**Outward shift of the neighbours and defect formation energy in a set of point defects in crystals that contain copper**

The table gives calculated outward shift of the neighbours and defect formation energy for 13 point defects in crystals that contain copper. The calculations were done in Quantum ESPRESSO at the PBEsol level.

```
crystal    crystal structure                                                             defect  mean outward shift of neighbours (Å)  defect formation energy (eV)
Cu2O                   Pn-3m                                        O vacancy, cell of 23 atoms                                -0.325                         2.083
CuScO2                  R-3m                                        O vacancy, cell of 27 atoms                                -0.324                         5.350
Ba2CuBrO2               R-3m                                        O vacancy, cell of 23 atoms                                -0.176                         4.944
CuBS2                  I-42d                                       Cu vacancy, cell of 31 atoms                                -0.095                         0.618
SrCu2Ge2              I4/mmm                                       Cu vacancy, cell of 24 atoms                                -0.045                         0.950
Zr2CuSe4              spinel                                       Zr vacancy, cell of 27 atoms                                -0.029                         3.620
CuSe2                   Pnnm                                       Cu vacancy, cell of 23 atoms                                -0.024                         0.392
Al3Ni2Cu                P4mm  Cu-on-Al antisite (next to 8 Al, 1 Cu and 5 Ni), cell of 24 atoms                                -0.023                         0.662
Cu3N               ReO3 type                                       Cu vacancy, cell of 31 atoms                                 0.013                         0.768
ZrCuSi2               P4/nmm                                Si-on-Cu antisite, cell of 32 atoms                                 0.029                        -0.142
CuCrO2                  C2/m                                       Cu vacancy, cell of 31 atoms                                 0.057                         0.621
ScInCu2O4              P-3m1                                       In vacancy, cell of 31 atoms                                 0.177                         6.019
CuI              zinc blende                                        I vacancy, cell of 31 atoms                                 2.401                         2.095
```

In this table we could not see any clear relation between the outward shift of the neighbours and the defect formation energy. The outward shift of the neighbours ranges from -0.325 Å for the O vacancy in Cu2O up to 2.401 Å for the I vacancy in CuI. Although the O vacancy in Cu2O and the O vacancy in CuScO2 are very close in outward shift of the neighbours, at -0.325 Å and -0.324 Å, their defect formation energies of 2.083 eV and 5.350 eV are far apart.